# Calculated band gaps for crystals that contain gallium

The workflow computed band gaps for 13 crystals that contain gallium. It used AM05 as the method and SIESTA as the program. The results are collected in the following table. Structure relaxation was done in a separate step with r2SCAN. The column for mean atomic mass does not come from the calculations. It is derived from the formula of each crystal.

| crystal | band gap (eV) | mean atomic mass (u) |
|---|---|---|
| Ba3GaO5 (I4/mcm) | 0.00 | 62.4 |
| AlGaBi2 (Pmc2_1) | 0.00 | 128.7 |
| GaNi5As (P4/mmm) | 0.00 | 62.6 |
| TiGa5Cu2 (I4/mmm) | 0.00 | 65.4 |
| Ga2BAs3 (P3m1) | 0.27 | 62.5 |
| AlGa2Sb3 (Imm2) | 0.50 | 88.6 |
| GaIn2AsP2 (Cc) | 0.63 | 72.7 |
| YScGaN3 (Imm2) | 0.80 | 40.9 |
| Ga2InP3 (P6_3mc) | 0.93 | 57.9 |
| Ga2InAsP2 (Cc) | 0.98 | 65.2 |
| MgZn2GaInO6 (Pm) | 1.11 | 39.6 |
| Ga5InN6 (R3) | 1.46 | 45.6 |
| Ga2O3 (R-3c) | 2.65 | 37.5 |

As a rule, the mean atomic mass is lower in crystals whose band gap is larger. Compare GaIn2AsP2 with Ba3GaO5. The band gap is 0.63 eV for GaIn2AsP2 and 0.00 eV for Ba3GaO5, so it is larger for GaIn2AsP2. The mean atomic mass is 72.7 u for GaIn2AsP2 and 62.4 u for Ba3GaO5, which is higher for GaIn2AsP2. Of the crystals in the table, 3 contain oxygen. Their mean band gap is 1.25 eV. For the rest the mean is 0.56 eV.